For this part of the report, 17 phosphorus vacancies were calculated with PBE in VASP, and their outward shift of the neighbours and maximum shift of a host atom are given in the table.

```
crystal      crystal structure                                               defect  mean outward shift of neighbours (Å)  max. shift of a host atom (Å)
TaNb6P7                  P-6m2            P vacancy (site 1 of 4), cell of 41 atoms                                -0.009                            0.0
Ga3In3Sb4P2               C222            P vacancy (site 1 of 2), cell of 23 atoms                                 0.204                            0.8
GaAlP2                   P-4m2                          P vacancy, cell of 31 atoms                                -0.182                            0.2
Al4SbAsP2                   Cm            P vacancy (site 2 of 2), cell of 31 atoms                                -0.132                            0.9
In2PN                      R3m            P vacancy (site 2 of 2), cell of 31 atoms                                -0.087                            0.3
Mg4P2Se                 P4/mmm                          P vacancy, cell of 27 atoms                                 0.222                            0.2
Ga3InP4                    R3m            P vacancy (site 1 of 4), cell of 31 atoms                                -0.068                            0.3
Zn3Sn2PbP6               P-4m2            P vacancy (site 3 of 3), cell of 23 atoms                                 0.047                            0.4
Mg3P2                     Ia-3            P vacancy (site 2 of 2), cell of 39 atoms                                -0.032                            0.2
Al7GaAs4P4                Pmm2  P vacancy (next to 3 Al and 1 Ga), cell of 31 atoms                                -0.176                            0.3
MgVPBr                  P4/mmm                          P vacancy, cell of 31 atoms                                 0.311                            0.5
AlIn2P3                   P3m1  P vacancy (next to 3 Al and 1 In), cell of 23 atoms                                -0.085                            0.7
Al2In3P5                   R3m            P vacancy (site 3 of 5), cell of 29 atoms                                -0.096                            0.4
GaInAsP                     Cm            P vacancy (site 1 of 3), cell of 23 atoms                                -0.151                            0.4
AlGa4InP6                 P3m1            P vacancy (site 1 of 6), cell of 35 atoms                                -0.272                            0.4
CdP2                    Pna2_1            P vacancy (site 1 of 2), cell of 23 atoms                                -0.227                            0.3
AlP                zinc blende                          P vacancy, cell of 53 atoms                                -0.144                            0.1
```

Across the table, the outward shift of the neighbours did not follow the maximum shift of a host atom in any clear way.